Table of calculated mean nearest-neighbour distance, bulk modulus and band gap: crystals of four elements

For 6 crystals of four elements, the mean nearest-neighbour distance, bulk modulus and band gap were calculated with rVV10, using VASP 6.6.1. The results are given in the table below.

| crystal | structure | mean nearest-neighbour distance (Å) | bulk modulus (GPa) | band gap (eV) |
|---|---|---|---|---|
| TiSnPb2O6 | P4mm | 2.0751 | 73.28 | 1.12 |
| WMoSe2S2 | P-6m2 | 2.5082 | 55.02 | 0.78 |
| WMoSe2S2 | P3m1 | 2.5091 | 54.98 | 0.46 |
| ZrWTe2S2 | P-6m2 | 2.7308 | 43.14 | 0.00 |
| Mg2AsPSe6 | R3 | 2.4013 | 29.01 | 1.30 |
| As2TeH4C | P2_1/c | 1.6282 | 8.73 | 1.08 |

The mean nearest-neighbour distance does not follow the bulk modulus in any clear way across this set. Of the crystals in the table, TiSnPb2O6 has the highest bulk modulus, at 73.28 GPa, and As2TeH4C has the lowest, at 8.73 GPa.